## Table of band gap and effective hole mass for crystals that contain indium

The table below lists the band gap and effective hole mass of 13 crystals that contain indium, calculated with PBE in VASP. Before these calculations, the structures had been relaxed with another method, PBEsol. Unlike the other columns, the mean atomic mass comes straight from the formula and not from the calculations.

```
crystal     structure  band gap (eV)  hole mass (mₑ)  mean atomic mass (u)
GaInN2             Cm           0.50             0.2                    53
Y2Sc3InN6          Cm           0.68             0.5                    43
Al4InSb5           Cm           1.07             0.2                    83
InNi2PO6           R3           1.10             2.9                    36
Sc3Ga2InN6         Cm           1.27             0.7                    39
AlInS3             Cm           1.58             1.0                    48
Al5InP6            Cm           1.59             0.3                    36
AlGaInN3           Cc           1.72             0.5                    42
Al2InN3        Cmc2_1           2.31             0.6                    35
AlInO3             R3           2.68             2.1                    38
ScInSi2O7          C2           3.71             2.3                    30
Al3InO6           R32           3.76             1.8                    29
Al3InO6            R3           3.78             2.1                    29
```

On average, the effective hole mass is 2.2 mₑ for the 5 crystals that contain oxygen. For the remaining crystals it is 0.5 mₑ. Crystals with a higher mean atomic mass tend to have a smaller effective hole mass. One exception is AlInS3, whose mean atomic mass of 48 u is higher than the 36 u of Al5InP6, whilst its effective hole mass, 1.0 mₑ, is larger than 0.3 mₑ.